For 14 crystals that contain antimony, the table gives volumes per atom. The values come from PBE calculations run in GPAW. The mean atomic mass is not a calculated result. It follows from the formula.

<table>
<tr><th>crystal</th><th>structure</th><th>volume per atom (Å³)</th><th>mean atomic mass (u)</th></tr>
<tr><td>TaNbSbAs</td><td>Imm2</td><td>19.475</td><td>117.63</td></tr>
<tr><td>Al2AgSn2Sb</td><td>P-6m2</td><td>22.987</td><td>86.84</td></tr>
<tr><td>Al5GaSb2As4</td><td>P1</td><td>25.648</td><td>62.32</td></tr>
<tr><td>AlGa2SbAs2</td><td>P3m1</td><td>25.998</td><td>73.01</td></tr>
<tr><td>Ga5Sb2As3</td><td>Cm</td><td>26.271</td><td>81.69</td></tr>
<tr><td>Ga3InSb2As2</td><td>Amm2</td><td>28.339</td><td>89.67</td></tr>
<tr><td>ZnPbSbP</td><td>Pmm2</td><td>29.069</td><td>106.33</td></tr>
<tr><td>Sb2AsP</td><td>P-4m2</td><td>29.397</td><td>87.35</td></tr>
<tr><td>Ga4BiSb3</td><td>P-43m</td><td>30.755</td><td>106.64</td></tr>
<tr><td>Sn4Sb2BrCl</td><td>P2/m</td><td>31.342</td><td>104.21</td></tr>
<tr><td>K3Au3Sb2</td><td>R-3m</td><td>31.698</td><td>118.97</td></tr>
<tr><td>ScGeSnSb3Te8</td><td>Pm</td><td>32.244</td><td>115.88</td></tr>
<tr><td>InAuSb2</td><td>R3m</td><td>32.876</td><td>138.83</td></tr>
<tr><td>AlInBiSb</td><td>R3m</td><td>34.632</td><td>118.14</td></tr>
</table>

Crystals with a higher mean atomic mass mostly have a larger volume per atom as well. Compare TaNbSbAs with Sb2AsP. TaNbSbAs has the higher mean atomic mass, 117.63 u against 87.35 u, and still its volume per atom of 19.475 Å³ is smaller than the 29.397 Å³ of Sb2AsP. Al2AgSn2Sb and Sb2AsP match closely in mean atomic mass (86.84 u, 87.35 u) and still differ clearly in volume per atom (22.987 Å³, 29.397 Å³).

Densities from PBE are usually slightly too low, because the volumes it gives are slightly larger than measured.